Below are 16 crystals that contain tantalum with their longitudinal speed of sound, elastic constant C33, c-axis product of resistivity and mean free path and Young's modulus, all calculated with PBEsol using VASP.

```json
[
  {"crystal": "TaAlCoPt (P4mm)", "longitudinal speed of sound (km/s)": 5.187, "C33 (GPa)": 345, "c-axis product of resistivity and mean free path (×10⁻¹⁶ Ω m²)": 18.631, "Young's modulus (GPa)": 284.4},
  {"crystal": "Ta2WN3 (P-6)", "longitudinal speed of sound (km/s)": 5.971, "C33 (GPa)": 627, "c-axis product of resistivity and mean free path (×10⁻¹⁶ Ω m²)": 15.824, "Young's modulus (GPa)": 371.2},
  {"crystal": "TaWGe (P3m1)", "longitudinal speed of sound (km/s)": 4.331, "C33 (GPa)": 281, "c-axis product of resistivity and mean free path (×10⁻¹⁶ Ω m²)": 12.510, "Young's modulus (GPa)": 175.0},
  {"crystal": "TaAl3Ni2 (P4/mmm)", "longitudinal speed of sound (km/s)": 6.032, "C33 (GPa)": 213, "c-axis product of resistivity and mean free path (×10⁻¹⁶ Ω m²)": 12.139, "Young's modulus (GPa)": 225.4},
  {"crystal": "TaNi2Si2 (I4/mmm)", "longitudinal speed of sound (km/s)": 5.931, "C33 (GPa)": 334, "c-axis product of resistivity and mean free path (×10⁻¹⁶ Ω m²)": 11.311, "Young's modulus (GPa)": 221.4},
  {"crystal": "TaAlPt2 (P4/mmm)", "longitudinal speed of sound (km/s)": 4.441, "C33 (GPa)": 276, "c-axis product of resistivity and mean free path (×10⁻¹⁶ Ω m²)": 10.657, "Young's modulus (GPa)": 186.1},
  {"crystal": "TaCo2Rh (P4/mmm)", "longitudinal speed of sound (km/s)": 6.015, "C33 (GPa)": 410, "c-axis product of resistivity and mean free path (×10⁻¹⁶ Ω m²)": 9.213, "Young's modulus (GPa)": 388.1},
  {"crystal": "TaNiGe (P6_3mc)", "longitudinal speed of sound (km/s)": 5.052, "C33 (GPa)": 278, "c-axis product of resistivity and mean free path (×10⁻¹⁶ Ω m²)": 9.195, "Young's modulus (GPa)": 239.6},
  {"crystal": "TiTaB2 (P4/mmm)", "longitudinal speed of sound (km/s)": 6.746, "C33 (GPa)": 519, "c-axis product of resistivity and mean free path (×10⁻¹⁶ Ω m²)": 9.006, "Young's modulus (GPa)": 339.9},
  {"crystal": "HfTa2C3 (I4/mmm)", "longitudinal speed of sound (km/s)": 6.600, "C33 (GPa)": 711, "c-axis product of resistivity and mean free path (×10⁻¹⁶ Ω m²)": 8.700, "Young's modulus (GPa)": 543.1},
  {"crystal": "TaNbW2 (P4mm)", "longitudinal speed of sound (km/s)": 4.941, "C33 (GPa)": 385, "c-axis product of resistivity and mean free path (×10⁻¹⁶ Ω m²)": 7.745, "Young's modulus (GPa)": 274.7},
  {"crystal": "TaCu2 (P6/mmm)", "longitudinal speed of sound (km/s)": 4.941, "C33 (GPa)": 390, "c-axis product of resistivity and mean free path (×10⁻¹⁶ Ω m²)": 7.376, "Young's modulus (GPa)": 230.5},
  {"crystal": "TaNb2Mo3 (P4/mmm)", "longitudinal speed of sound (km/s)": 5.707, "C33 (GPa)": 419, "c-axis product of resistivity and mean free path (×10⁻¹⁶ Ω m²)": 7.178, "Young's modulus (GPa)": 244.0},
  {"crystal": "TaRhRu2 (P4/mmm)", "longitudinal speed of sound (km/s)": 5.989, "C33 (GPa)": 425, "c-axis product of resistivity and mean free path (×10⁻¹⁶ Ω m²)": 5.849, "Young's modulus (GPa)": 391.7},
  {"crystal": "Ta2Nb (CdI2 type)", "longitudinal speed of sound (km/s)": 4.457, "C33 (GPa)": 288, "c-axis product of resistivity and mean free path (×10⁻¹⁶ Ω m²)": 5.166, "Young's modulus (GPa)": 169.5},
  {"crystal": "Ta3Mo (P4/mmm)", "longitudinal speed of sound (km/s)": 4.421, "C33 (GPa)": 311, "c-axis product of resistivity and mean free path (×10⁻¹⁶ Ω m²)": 4.650, "Young's modulus (GPa)": 165.6}
]
```

The c-axis product of resistivity and mean free path ranges from 4.650 ×10⁻¹⁶ Ω m² for Ta3Mo to 18.631 ×10⁻¹⁶ Ω m² for TaAlCoPt. Across this table, c-axis product of resistivity and mean free path and elastic constant C33 vary without a clear connection.